For 13 crystals of space group P3m1, the table gives the formation energy, density and volume per atom. These are calculated values, obtained with PBE+D3 in SIESTA 5.4.2. Note that the mean atomic mass comes from the formula alone, not from the calculations.

```
crystal       formation energy (eV/atom)  mean atomic mass (u)  density (g/cm³)  volume per atom (Å³)
AlGa2InSb4                         -0.13                 96.04             5.10                 31.29
MgHgSe2                            -0.80                 95.71             5.77                 27.57
AlGa2InP4                          -0.41                 50.64             3.80                 22.13
In4TeSe2S                          -0.52                 97.11             5.22                 30.88
HgZnTe2                            -0.21                130.29             6.71                 32.26
Ca2AsCl                            -1.79                 47.63             2.66                 29.76
AlGa2InAs4                         -0.34                 72.62             4.83                 24.96
LiAuIBr                            -0.85                102.68             6.28                 27.17
Ga4In2Sb4AsP                       -0.20                 91.79             5.24                 29.08
ZnCdTe2                            -0.31                108.25             5.61                 32.06
Ga4TeSe2S                          -0.56                 74.56             4.75                 26.05
ZnCdSe2                            -0.58                 83.93             5.49                 25.40
Ga2InSb2As                         -0.20                 95.45             5.35                 29.62
```

In this table, HgZnTe2 has the largest volume per atom, at 32.26 Å³, and AlGa2InP4 the smallest, at 22.13 Å³. If you sort the crystals by volume per atom, the mean atomic mass mostly increases along with it, though a few crystals break the pattern. The trend does not hold for Ca2AsCl and LiAuIBr. With 29.76 Å³ against 27.17 Å³, Ca2AsCl has the larger volume per atom, and still its mean atomic mass, at 47.63 u, is lower than that of LiAuIBr, at 102.68 u. With almost equal volume per atom (29.76 Å³ for Ca2AsCl, 29.62 Å³ for Ga2InSb2As), these two still differ clearly in mean atomic mass: 47.63 u against 95.45 u. Taking only the 4 crystals that contain tellurium, the mean volume per atom is 30.31 Å³. The remaining crystals average 27.44 Å³.